# Maximum gap near the Fermi level and maximum atomic spin moment across a set of point defects in crystals that contain niobium

For 10 point defects in crystals that contain niobium, the maximum gap near the Fermi level and maximum atomic spin moment were calculated with PBE using SIESTA, and the results are collected in the following table. The geometries were taken from an earlier relaxation with PBEsol.

| crystal | crystal structure | defect | max. gap near the Fermi level (eV) | max. spin moment of an atom (μB) |
|---|---|---|---|---|
| Nb2O5 | – | Nb vacancy (5-fold site), sheet, cell of 27 atoms | 1.482 | 0.7 |
| YNbO4 | P2/c | Y interstitial, cell of 25 atoms | 2.588 | 0.3 |
| Li2TaNbO6 | R3 | W-doped, cell of 40 atoms | 3.582 | 0.6 |
| LaYNb2O8 | C2 | Y-on-Nb antisite (site 1 of 2), cell of 24 atoms | 3.462 | 0.4 |
| NbCu3S4 | P-43m | Cu-on-Nb antisite, cell of 32 atoms | 1.191 | 0.3 |
| NaLaScNbO6 | C2/m | Ba-doped, cell of 40 atoms | 3.050 | 0.2 |
| LaNbO4 | C2/c | Nb interstitial, cell of 25 atoms | 2.345 | 0.4 |
| NaNbO3 | R-3 | Nb-on-Na antisite, cell of 40 atoms | 2.825 | 1.2 |
| LiNbO3 | R3c | Nb vacancy, cell of 39 atoms | 1.912 | 1.0 |
| Lu2TaNbO8 | P2 | Nb-on-Lu antisite (site 2 of 2), cell of 24 atoms | 2.806 | 1.1 |

Comparing the maximum atomic spin moment with the maximum gap near the Fermi level across the table reveals no clear trend. Among all entries, the largest maximum gap near the Fermi level is found for W-doped Li2TaNbO6 and the smallest maximum gap near the Fermi level for the Cu-on-Nb antisite in NbCu3S4, with values of 3.582 eV and 1.191 eV respectively.